Lattice parameter a, Young's modulus, Poisson's ratio and bulk modulus of crystals of space group P2: calculated values

For 6 crystals of space group P2, the lattice parameter a, Young's modulus, Poisson's ratio and bulk modulus were calculated with UPET 0.3.1 at the PET-OMAD-S+D3(BJ) level. The results are given in the table. It should be kept in mind that the synthesis of all these crystals is not demonstrated by such calculations, and some are known only on paper.

```
crystal   a (Å)  Young's modulus (GPa)  Poisson's ratio  bulk modulus (GPa)
HfSnCl8    6.08                     20           0.2526                13.3
InAgW2O8   4.95                    119           0.3561               138.1
NaInW2O8   4.92                    120           0.3330               119.6
LiInW2O8   4.78                    131           0.3128               117.0
InCuW2O8   4.76                    136           0.3478               148.9
MgZnW2O8   4.66                    164           0.3235               155.0
```

The lattice parameter a ranges from 4.66 Å for MgZnW2O8 to 6.08 Å for HfSnCl8. Without exception, the sequence of the crystals by the Young's modulus is the inverse of their sequence by the lattice parameter a.